**Effective hole mass and volume per atom computed for crystals of space group Cm**

Below are calculated values of the effective hole mass and volume per atom for 9 crystals of space group Cm, obtained with r2SCAN+D3(BJ) in the unnamed plane-wave code.

```
crystal,hole mass (mₑ),volume per atom (Å³)
BiSb2AsS6,1.177,24.883
GaBP2,0.321,15.312
Al2GaAs2P,0.260,21.723
Zr2SeS3,0.727,23.502
ZrHf2Se4S2,0.366,24.445
WMoTe2S2,1.353,22.144
Zr2Se3S,0.351,24.888
In8TeSe6S,0.235,30.021
Sn4Se5S3,0.911,25.114
```

The effective hole mass does not follow the volume per atom in any evident way here. A similar volume per atom, 21.723 Å³ for Al2GaAs2P and 22.144 Å³ for WMoTe2S2, does not mean a similar effective hole mass here: the values are 0.260 mₑ and 1.353 mₑ. Across the table, the volume per atom ranges from 15.312 Å³ for GaBP2 to 30.021 Å³ for In8TeSe6S.